Here are 12 crystals with the fcc structure, and for each one we've got the lattice parameter a, Fermi velocity and density, computed with LDA using SIESTA.

| crystal | a (Å) | mean Fermi velocity (×10⁵ m/s) | density (g/cm³) |
|---|---|---|---|
| Ta | 4.13 | 6.06 | 17.065 |
| Hf | 4.36 | 5.21 | 14.338 |
| Bi | 4.96 | 13.07 | 11.355 |
| Ag | 4.02 | 14.72 | 11.055 |
| Cu | 3.52 | 11.49 | 9.688 |
| Fe | 3.37 | 3.96 | 9.654 |
| Mn | 3.44 | 4.27 | 8.998 |
| Nb | 4.15 | 5.08 | 8.660 |
| Sb | 4.74 | 14.28 | 7.571 |
| Sn | 4.74 | 15.53 | 7.409 |
| Ti | 4.01 | 3.78 | 4.945 |
| Mg | 4.42 | 11.72 | 1.865 |

Of all the crystals listed, Bi comes out with the largest lattice parameter a, 4.96 Å, while Fe has the smallest, 3.37 Å. In most cases, a crystal with a larger lattice parameter a also has a higher Fermi velocity. One exception is Hf against Ag: Hf has the larger lattice parameter a (4.36 Å versus 4.02 Å), but its Fermi velocity is lower, 5.21 ×10⁵ m/s versus 14.72 ×10⁵ m/s. Likewise, for Nb and Cu the lattice parameter a is larger for Nb (4.15 Å vs. 3.52 Å), while the Fermi velocity of Nb is lower, 5.08 ×10⁵ m/s against 11.49 ×10⁵ m/s. The lattice parameter a of Hf is 4.36 Å, that of Mg is 4.42 Å, so hardly any difference. Their Fermi velocity, though, is 5.21 ×10⁵ m/s versus 11.72 ×10⁵ m/s.